Below are 14 indium vacancies with their maximum shift of a host atom, defect formation energy and outward shift of the neighbours. All values were calculated in MACE 0.3.16 at the MACE-MPA-0 level.

| crystal | crystal structure | defect | max. shift of a host atom (Å) | defect formation energy (eV) | mean outward shift of neighbours (Å) |
|---|---|---|---|---|---|
| In4SbAs2P | Pm | In vacancy (next to 3 As and 1 Sb), cell of 31 atoms | 2.3 | 1.74 | -0.6 |
| In2SeS | – | In vacancy (next to 1 In and 3 S), sheet, cell of 35 atoms | 1.0 | 2.77 | 0.2 |
| AlIn5Sb6 | Pmm2 | In vacancy (site 3 of 3), cell of 23 atoms | 0.5 | 1.30 | -0.4 |
| InAlSb2 | P3m1 | In vacancy (site 1 of 3), cell of 35 atoms | 0.4 | 1.23 | -0.4 |
| Al2In3Sb2As3 | R3m | In vacancy (next to 3 As and 1 Sb), cell of 29 atoms | 0.4 | 1.82 | -0.3 |
| AlGaIn2O6 | Cm | In vacancy (4-fold site), cell of 29 atoms | 0.4 | 6.78 | -0.1 |
| In2O3 | Ia-3 | In vacancy (site 1 of 2), cell of 39 atoms | 0.3 | 7.61 | 0.3 |
| GaIn3O6 | R3 | In vacancy (site 2 of 3), cell of 39 atoms | 0.3 | 7.35 | 0.2 |
| GaInO3 | P6_3/mmc | In vacancy, cell of 29 atoms | 0.3 | 7.89 | 0.3 |
| In4Te3 | R-3m | In vacancy (next to 6 Te), cell of 27 atoms | 0.2 | 0.34 | 0.0 |
| YScInN3 | P3m1 | In vacancy (site 2 of 2), cell of 35 atoms | 0.2 | 1.96 | 0.1 |
| ScInCu2O4 | P-3m1 | In vacancy, −1% biaxial strain in the (0001) plane, cell of 31 atoms | 0.1 | 5.07 | 0.1 |
| Hf2InPt2Sb | I-42d | In vacancy, cell of 23 atoms | 0.1 | 2.63 | 0.0 |
| Ga2InN3 | P3m1 | In vacancy (site 1 of 2), cell of 35 atoms | 0.1 | 5.12 | 0.0 |

Most crystals with a larger outward shift of the neighbours have a higher defect formation energy too, but the trend is not strict. The In vacancy in YScInN3 goes against this: its outward shift of the neighbours is larger than that of the In vacancy in AlGaIn2O6 (0.1 Å against -0.1 Å), yet its defect formation energy of 1.96 eV is lower than the 6.78 eV of the In vacancy in AlGaIn2O6. Of all entries, the In vacancy in GaInO3 shows the highest defect formation energy (7.89 eV) and the In vacancy in In4Te3 the lowest (0.34 eV).